Computed volume per atom and Young's modulus for crystals of space group Pm

For 10 crystals of space group Pm, the volume per atom and Young's modulus given here were obtained from PET-OMat-S calculations carried out with UPET.

| crystal | volume per atom (Å³) | Young's modulus (GPa) |
|---|---|---|
| Hf3W3Mo2N8 | 10.8 | 478.08 |
| Zr2Hf4C5N | 12.6 | 410.26 |
| HfNb3Si4 | 15.9 | 259.26 |
| PdPtIr2Si4 | 14.9 | 213.57 |
| Co2PdIrSi4 | 13.2 | 210.41 |
| PtRuSiGe | 15.1 | 201.27 |
| NiPd3Pt4Si8 | 14.9 | 165.45 |
| Fe3NiSb7As | 20.1 | 124.28 |
| Ni2Pd2Si3Sn | 14.9 | 124.16 |
| BaCa7Zn4S12 | 22.3 | 62.95 |

There is a general tendency for the volume per atom to be smaller in crystals whose Young's modulus is higher. This is not without exceptions. HfNb3Si4, whose Young's modulus of 259.26 GPa is higher than that of NiPd3Pt4Si8 (165.45 GPa), has a volume per atom of 15.9 Å³, which is larger than the 14.9 Å³ of NiPd3Pt4Si8. PtRuSiGe and Ni2Pd2Si3Sn likewise depart from the tendency, since PtRuSiGe has the higher Young's modulus (201.27 GPa versus 124.16 GPa) while its volume per atom of 15.1 Å³ is larger than the 14.9 Å³ found for Ni2Pd2Si3Sn. Taken separately, the 3 crystals that contain hafnium average 382.53 GPa in Young's modulus, and the rest average 157.44 GPa. The Young's modulus is highest for Hf3W3Mo2N8, at 478.08 GPa, and lowest for BaCa7Zn4S12, at 62.95 GPa. Fe3NiSb7As and Ni2Pd2Si3Sn nearly match in Young's modulus, at 124.28 GPa and 124.16 GPa, but not in volume per atom, where they give 20.1 Å³ and 14.9 Å³.